# Volume per atom, formation energy and density of crystals that contain zirconium

Using MACE-MPA-0 in MACE 0.3.16, we calculated the volume per atom, formation energy and density of 17 crystals that contain zirconium, and the results are listed below. Unlike the other columns, the mean atomic mass comes straight from the formula rather than from the calculations.

| crystal | mean atomic mass (u) | volume per atom (Å³) | formation energy (eV/atom) | density (g/cm³) |
|---|---|---|---|---|
| Zr2HfSiS8 (P-4m2) | 53.8 | 20.549 | −0.98 | 4.347 |
| ZrTiGe2O6 (I4mm) | 38.0 | 14.173 | −2.33 | 4.456 |
| ZrTiV4Si12 (P2) | 37.8 | 13.473 | −0.47 | 4.655 |
| ZrSiO4 (P-42_1m) | 30.6 | 10.450 | −2.98 | 4.855 |
| ZrPtP2Cl2 (P2/m) | 69.9 | 20.902 | −0.56 | 5.550 |
| Zr3TiO8 (Pm-3m) | 37.5 | 10.968 | −3.29 | 5.671 |
| BaSrZrSnO6 (P4/nmm) | 53.1 | 14.696 | −2.85 | 5.998 |
| BaNaZrBiO6 (P4/nmm) | 55.7 | 15.149 | −2.31 | 6.100 |
| Sr2ZrHfO6 (Pmma) | 54.1 | 14.180 | −3.48 | 6.335 |
| ZrCo3Ni3Si6 (Cmm2) | 47.1 | 12.099 | −0.58 | 6.468 |
| ZrTiGe (P-62m) | 70.6 | 17.989 | −0.76 | 6.514 |
| Zr2SnPbO6 (Pmm2) | 60.4 | 15.175 | −2.57 | 6.613 |
| Zr3Ga2 (P4/mbm) | 82.6 | 20.177 | −0.55 | 6.800 |
| Zr3HfO8 (Cmmm) | 48.3 | 11.300 | −3.50 | 7.105 |
| Zr4Hf3Ge (Pmm2) | 121.6 | 21.795 | −0.12 | 9.267 |
| ZrTaC2 (P4/mmm) | 74.0 | 12.051 | −0.78 | 10.203 |
| ZrTaIr2Si2 (Pmn2_1) | 118.8 | 15.535 | −0.99 | 12.698 |

Crystals with a higher density tend to have a higher mean atomic mass as well, though there are exceptions. Counterexample: Zr3HfO8, density 7.105 g/cm³, mean atomic mass 48.3 u, against ZrPtP2Cl2, density 5.550 g/cm³, mean atomic mass 69.9 u. The density is higher for Zr3HfO8, the mean atomic mass lower. Why is ZrPtP2Cl2 less dense than Zr3HfO8 when its atoms are heavier? Its volume per atom is 20.902 Å³, while that of Zr3HfO8 is 11.300 Å³. With density equal to mean atomic mass over volume per atom, the larger volume outweighs the extra mass. At the top end of the density range sits ZrTaIr2Si2 with 12.698 g/cm³, and at the bottom end sits Zr2HfSiS8 with 4.347 g/cm³.